### Computed mean nearest-neighbour distance and density in crystals that contain silicon

For this exercise I calculated the mean nearest-neighbour distance and density of 11 crystals that contain silicon with PBE0, running VASP 6.6.1, and collected the results in the table below. The formula alone fixes the mean atomic mass, so this column does not depend on the calculations. Whether all of these crystals can be made is not something these calculations show. Some of them exist only on paper.

\begin{tabular}{lrrrr}
\hline
crystal & structure & mean atomic mass (u) & mean nearest-neighbour distance (Å) & density (g/cm³) \\
\hline
Si3N4 & P6\_3/m & 20 & 1.7288 & 3.22 \\
AlSiCN & P3m1 & 20 & 1.8418 & 3.26 \\
Al2InSi3C3N3 & P31m & 28 & 1.8589 & 4.17 \\
AlIn2Si3C3N3 & P31m & 35 & 1.8749 & 4.94 \\
InSiCN & P3m1 & 42 & 1.8912 & 5.61 \\
SrGaSiH & P3m1 & 47 & 2.1057 & 4.13 \\
Si3As4 & P6\_3/m & 55 & 2.3498 & 3.74 \\
CdCuAgSiSe4 & I-4 & 78 & 2.4022 & 5.39 \\
LiCdAgSiSe4 & I-4 & 71 & 2.4087 & 4.78 \\
CdAgAuSiSe4 & I-4 & 95 & 2.4243 & 6.18 \\
InCdAgSiSe4 & I-4 & 85 & 2.6314 & 4.88 \\
\hline
\end{tabular}

As a rule, where the mean atomic mass is higher, the mean nearest-neighbour distance is larger too. Compare CdCuAgSiSe4 with LiCdAgSiSe4: with mean atomic mass values of 78 u and 71 u, the mean atomic mass of CdCuAgSiSe4 is higher. Its mean nearest-neighbour distance, however, is smaller, at 2.4022 Å against 2.4087 Å. Of all entries, InCdAgSiSe4 has the largest mean nearest-neighbour distance, at 2.6314 Å, and Si3N4 the smallest, at 1.7288 Å.